The table below collects the formation energy and mean nearest-neighbour distance for 8 crystals that contain carbon, computed with SevenNet-0 in SevenNet 0.13.0. As for the mean atomic mass, that's read straight off the formula rather than computed.

```
crystal    structure  mean atomic mass (u)  formation energy (eV/atom)  mean nearest-neighbour distance (Å)
Nb2W2C3       I4/mmm                    84                      -0.277                                 2.16
Ta2WCN2         P3m1                    98                      -0.476                                 2.21
Ta4NbC5         R-3m                    88                      -0.620                                 2.24
Si3C5           P3m1                    18                       0.320                                 1.73
Nb3W3C2N4         Cm                    76                      -0.409                                 2.16
V2GeC       P6_3/mmc                    47                      -0.550                                 2.19
AlC2N         P222_1                    16                       0.330                                 1.68
SiSn2C           R3m                    69                       0.563                                 2.12
```

Most of the time, the crystal with the higher formation energy is the one with the smaller mean nearest-neighbour distance. Not every pair fits. With -0.476 eV/atom, Ta2WCN2 has a higher formation energy than V2GeC (-0.550 eV/atom), and still its mean nearest-neighbour distance of 2.21 Å is larger than that of V2GeC, 2.19 Å.